## Formation energy, bulk modulus, maximum zone-centre phonon frequency without LO shift and density of crystals that contain lanthanum

This table holds formation energy, bulk modulus, maximum zone-centre phonon frequency without LO shift and density for 11 crystals that contain lanthanum. The calculations used MACE-MPA-0 as implemented in MACE 0.3.16.

```
crystal    structure  formation energy (eV/atom)  bulk modulus (GPa)  max. phonon at Γ, no LO shift (cm⁻¹)  density (g/cm³)
LaGaInNi        Cmmm                     -0.5279               67.17                                205.34            7.147
LaTlS2          R-3m                     -1.5382               39.09                                234.63            5.655
LaGaInCo        Cmmm                     -0.3952               65.40                                213.76            7.202
LaAl6         P4/nbm                     -0.2034               75.90                                363.84            3.494
La2YAl3O9     P4/mmm                     -3.4170              196.26                                759.17            6.049
CaLa2SnO6     P2_1/c                     -3.0268              123.92                                588.12            6.049
LaB5C           P4mm                     -0.4864              213.41                               1289.07            4.907
LaTiRu2O6         R3                     -2.0884              173.71                                555.64            6.663
Ba3LaPb2        Immm                     -0.4393               22.01                                 80.95            6.091
LaYSb2          R-3m                     -1.2227               53.63                                161.48            6.012
La2Ga8Co      P4/mmm                     -0.4625               65.15                                223.80            6.696
```

A higher bulk modulus tends to go with a higher maximum zone-centre phonon frequency without LO shift. LaGaInNi is an exception. Its bulk modulus is higher than that of LaTlS2 (67.17 GPa against 39.09 GPa), but its maximum zone-centre phonon frequency without LO shift is lower (205.34 cm⁻¹ against 234.63 cm⁻¹).